Log entry, crystals of space group C222_1: effective hole masses

For this entry we calculated the effective hole masses of 9 crystals of space group C222_1, using PBE as implemented in CP2K. The mean atomic mass is not a calculated result. It follows directly from the formula.

```
crystal   mean atomic mass (u)  hole mass (mₑ)
GeSnF4                    44.6           1.722
AlGaBAs3                  55.4           0.186
Si3GeC2                   30.2           0.387
SiCO4                     17.3           1.983
AlGaBP3                   33.4           0.313
SiGeO4                    27.5           2.501
Al3SbAs2                  58.8           0.202
GaIn2P3                   65.4           0.172
AlGaBSb3                  78.8           0.117
```

The mean atomic mass and the effective hole mass mostly move in opposite directions here, with a few crystals out of step. Take GeSnF4 (mean atomic mass 44.6 u, effective hole mass 1.722 mₑ) and Si3GeC2 (mean atomic mass 30.2 u, effective hole mass 0.387 mₑ). The first has the higher mean atomic mass, but its effective hole mass is larger, which goes against the trend. Each step down the group in AlGaBP3 0.313 mₑ, AlGaBAs3 0.186 mₑ, AlGaBSb3 0.117 mₑ brings a lower value of the effective hole mass. No crystal in the table has an effective hole mass above that of SiGeO4 (2.501 mₑ) or below that of AlGaBSb3 (0.117 mₑ). The mean effective hole mass is 1.624 mₑ among the 3 crystals that contain silicon and 0.452 mₑ among the rest.